Surface energy and minimum direct gap of films with (010) faces that contain oxygen

For 14 films with (010) faces that contain oxygen, the surface energy and minimum direct gap are given in the following table. The values were obtained from calculations with r2SCAN+rVV10 in the unnamed code.

```
crystal          crystal structure    film  surface energy (J/m²)  minimum direct gap (eV)
NbVO5(010)                      Cm   3.7 Å                   0.69                    2.681
MgZnO2(010)                 Pmc2_1  16.8 Å                   1.58                    2.112
ZrTi3O8(010)                  Cmmm  10.0 Å                   1.19                    1.936
Mg2ZnHgO4(010)                Amm2  15.9 Å                   0.90                    0.819
HfO2(010)                     Pnma   8.2 Å                   1.86                    4.440
PbO2(010)                     Pbcn  11.9 Å                   1.26                    0.590
ScAl2InO6(010)              P2_1/c   5.1 Å                   1.26                    2.849
Mg2ZnO3(010)                  Immm   4.3 Å                   1.17                    2.889
LaTaO4(010)                   P2/c  17.0 Å                   0.90                    4.446
TaVO5(010)                  P2_1/m   7.5 Å                   0.78                    2.090
Nb2O5(010)                    Pmmn  12.9 Å                   0.95                    2.670
ScIn2Cu3O6(010)               C2/m   9.8 Å                   1.24                    0.839
Na2GaCoO4(010)                C2/m   5.9 Å                   1.85                    0.843
SrW2O6(010)                   C2/m  13.2 Å                   1.20                    1.764
```

No clear relation between minimum direct gap and surface energy can be seen in this table. The surface energy ranges from 0.69 J/m² for NbVO5(010) to 1.86 J/m² for HfO2(010). Clearly different values of surface energy are obtained for HfO2(010) (1.86 J/m²) and LaTaO4(010) (0.90 J/m²), even though their minimum direct gap is nearly the same (4.440 eV and 4.446 eV).